### Debye temperature, minimum optical phonon frequency and elastic constant C33 across a set of crystals of space group R3m

Using SIESTA with PBEsol, the Debye temperature, minimum optical phonon frequency and elastic constant C33 were calculated for 16 crystals of space group R3m, and the results are gathered in the table.

```
crystal     elastic Debye temperature (K)  min. optical phonon at Γ (cm⁻¹)  C33 (GPa)
NbAu3Te3Se                          145.2                               29         47
MnCdSe2                             175.8                               34         75
InCuTeS                             180.8                               33         90
AlIn3Bi2P2                          185.0                               17         87
ScCdPS                              205.5                               43         98
NbCu3Te3Se                          213.2                               57         55
MgCd3SeS3                           218.1                               48         97
ZnCd3SeS3                           221.4                               42        107
AlTlAsP                             270.3                               49        118
CoPdSeO                             294.7                               99        393
NaScTeS                             307.7                              125         67
ZnAlAsS                             363.5                               66        134
Al2AsP                              442.0                               86        150
Li2AlGaGe2                          442.4                               74        133
ScInO3                              468.5                              108        257
GaBN2                               824.3                              258        644
```

At one end of the range sits GaBN2, with a minimum optical phonon frequency of 258 cm⁻¹. At the other end is AlIn3Bi2P2, with 17 cm⁻¹. Looking down the table, the crystals with a higher Debye temperature mostly show a higher minimum optical phonon frequency as well. Still, there are departures from the trend, such as Li2AlGaGe2 and NaScTeS. Here Li2AlGaGe2 has the higher Debye temperature, at 442.4 K against 307.7 K, while its minimum optical phonon frequency is lower, at 74 cm⁻¹ against 125 cm⁻¹.